Data: change in volume per atom, maximum gap near the Fermi level and distance to the site's neighbours of 10 point defects in crystals that contain indium, each value calculated in VASP 6.6.1 with PBEsol.

\begin{tabular}{lrrrrr}
\hline
crystal & crystal structure & defect & change in volume (\%) & max. gap near the Fermi level (eV) & mean distance to neighbours (Å) \\
\hline
GaIn3P4 & Amm2 & 8.33\% Sn & 0.69 & 0.51 & 2.54 \\
Al2Ga3InN6 & P-4m2 & Zn-doped, cell of 48 atoms & -1.15 & 1.50 & 2.02 \\
Sc2InN3 & I4/mmm & Zr-doped, cell of 30 atoms & 0.35 & 0.39 & 2.24 \\
GaInP2 & R3m & 25\% Mg & -1.13 & 0.77 & 2.46 \\
InP & zinc blende & Ta-doped, cell of 32 atoms & -0.44 & 0.91 & 2.42 \\
Al2GaInN4 & I-4 & As-doped, cell of 32 atoms & 1.84 & 1.07 & 2.07 \\
In2CdO4 & spinel & Sb-doped, cell of 28 atoms & 1.88 & 0.66 & 2.18 \\
Ga3InAs3P & Pm & S-doped, cell of 32 atoms & 0.32 & 0.31 & 2.54 \\
GaInAsP & Cm & 16.7\% Se & 1.44 & 0.25 & 2.67 \\
LiInO2 & I4\_1/amd & 25\% Mg & 2.02 & 1.38 & 2.14 \\
\hline
\end{tabular}

For these crystals, the distance to the site's neighbours gives no clear indication of the change in volume per atom. Highest value of change in volume per atom: LiInO2 with 25% Mg, 2.02 %. Lowest value: Zn-doped Al2Ga3InN6, -1.15 %.